## Distance to the site's neighbours and change in volume per atom for point defects in crystals that contain germanium

Using the unnamed code with PBEsol, we calculated the distance to the site's neighbours and change in volume per atom of 19 point defects in crystals that contain germanium, and the results are collected in the table.

```json
[
  {"crystal": "GeN2", "crystal structure": "Pa-3", "defect": "Se-doped, cell of 24 atoms", "mean distance to neighbours (Å)": 1.785, "change in volume (%)": 10.74},
  {"crystal": "CaGe2O5", "crystal structure": "P-1", "defect": "10% Se", "mean distance to neighbours (Å)": 2.380, "change in volume (%)": 8.81},
  {"crystal": "Sc3GeN2", "crystal structure": "P6_3/mmc", "defect": "As-doped, cell of 36 atoms", "mean distance to neighbours (Å)": 2.483, "change in volume (%)": 3.74},
  {"crystal": "Si2Ge3SnN8", "crystal structure": "Pm", "defect": "Ga-doped, cell of 28 atoms", "mean distance to neighbours (Å)": 1.900, "change in volume (%)": 2.18},
  {"crystal": "MnAlGe", "crystal structure": "P4/nmm", "defect": "Sn-doped, cell of 24 atoms", "mean distance to neighbours (Å)": 2.712, "change in volume (%)": 2.16},
  {"crystal": "WSiGe", "crystal structure": "Amm2", "defect": "In-doped, cell of 24 atoms", "mean distance to neighbours (Å)": 2.758, "change in volume (%)": 1.86},
  {"crystal": "SiGe3", "crystal structure": "P-4m2", "defect": "In-doped, cell of 64 atoms", "mean distance to neighbours (Å)": 2.561, "change in volume (%)": 0.94},
  {"crystal": "GeSn5", "crystal structure": "Cm", "defect": "Sb-doped, cell of 24 atoms", "mean distance to neighbours (Å)": 2.878, "change in volume (%)": 0.89},
  {"crystal": "Fe2SiGe", "crystal structure": "P-6m2", "defect": "Ga-doped, cell of 36 atoms", "mean distance to neighbours (Å)": 2.428, "change in volume (%)": 0.78},
  {"crystal": "Si3GeSn2N8", "crystal structure": "Pm", "defect": "Hf-doped, cell of 28 atoms", "mean distance to neighbours (Å)": 1.996, "change in volume (%)": 0.49},
  {"crystal": "Ta2W3Si8Ge2", "crystal structure": "Fmm2", "defect": "16.7% Ga", "mean distance to neighbours (Å)": 2.666, "change in volume (%)": 0.04},
  {"crystal": "SiGe", "crystal structure": "R-3m", "defect": "S-doped, cell of 28 atoms", "mean distance to neighbours (Å)": 2.470, "change in volume (%)": -0.07},
  {"crystal": "Si3GeO8", "crystal structure": "Immm", "defect": "Al-doped, cell of 48 atoms", "mean distance to neighbours (Å)": 1.865, "change in volume (%)": -0.31},
  {"crystal": "GeSn4Te4Se", "crystal structure": "Cm", "defect": "Sb-doped, cell of 30 atoms", "mean distance to neighbours (Å)": 3.105, "change in volume (%)": -0.41},
  {"crystal": "GeSn", "crystal structure": "C2/m", "defect": "5.56% Si, +4.5% biaxial strain in the (010) plane", "mean distance to neighbours (Å)": 2.911, "change in volume (%)": -0.79},
  {"crystal": "Ge2BiSbTe5", "crystal structure": "Cm", "defect": "As-doped, cell of 36 atoms", "mean distance to neighbours (Å)": 2.833, "change in volume (%)": -1.32},
  {"crystal": "Ge7Sn", "crystal structure": "P3m1", "defect": "P-doped, cell of 32 atoms", "mean distance to neighbours (Å)": 2.426, "change in volume (%)": -1.65},
  {"crystal": "Ge5Sn3", "crystal structure": "Pm", "defect": "16.7% Ga", "mean distance to neighbours (Å)": 2.480, "change in volume (%)": -3.01},
  {"crystal": "Si11Ge3", "crystal structure": "Cm", "defect": "B-doped, cell of 28 atoms", "mean distance to neighbours (Å)": 2.062, "change in volume (%)": -3.35}
]
```

Values of distance to the site's neighbours range from 1.785 Å for Se-doped GeN2 up to 3.105 Å for Sb-doped GeSn4Te4Se. No clear relation between change in volume per atom and distance to the site's neighbours appears in this table. Similar change in volume per atom need not mean similar distance to the site's neighbours: Ga-doped Si2Ge3SnN8 (2.18 %, 1.900 Å) and Sn-doped MnAlGe (2.16 %, 2.712 Å) show this.